Calculated change in volume per atom and distance to the site's neighbours for point defects in crystals that contain antimony

The table lists change in volume per atom and distance to the site's neighbours for 10 point defects in crystals that contain antimony. All values were calculated with PBE in Quantum ESPRESSO.

| crystal | crystal structure | defect | change in volume (%) | mean distance to neighbours (Å) |
|---|---|---|---|---|
| Sb | C2/m | 12.5% Sn, −1% biaxial strain in the (10-10) plane | -1.338 | 2.995 |
| RuSb2 | Pnnm | 25% Sn | 1.011 | 2.926 |
| InSb | zinc blende | Sn-doped, cell of 32 atoms | 0.717 | 2.901 |
| CsK3Hg4Sb4 | P2/m | 25% In | 2.021 | 2.877 |
| Al3Ga2InSb6 | P3m1 | Hg-doped, cell of 36 atoms | 0.467 | 2.811 |
| In5Sb4As | I-4m2 | 20% Ti | -2.416 | 2.733 |
| SrFe4Sb12 | Im-3 | 25% Ru | 1.903 | 2.641 |
| In4Sb3P | P-43m | 12.5% Zn | -3.444 | 2.636 |
| Ga2SbP | P-4m2 | 25% Sn | -0.287 | 2.617 |
| AlGa5Sb3P3 | P3m1 | 20% Ge | 1.318 | 2.534 |

In this table, distance to the site's neighbours and change in volume per atom show no clear relation. SrFe4Sb12 with 25% Ru and In4Sb3P with 12.5% Zn have nearly the same distance to the site's neighbours: 2.641 Å and 2.636 Å. Their change in volume per atom differs clearly: 1.903 % against -3.444 %.

CsK3Hg4Sb4 with 25% In has the largest change in volume per atom, at 2.021 %. In4Sb3P with 12.5% Zn has the smallest, at -3.444 %. Group the crystals. 4 of them contain indium, with a mean change in volume per atom of -1.169 %. The others give a mean of 0.771 %.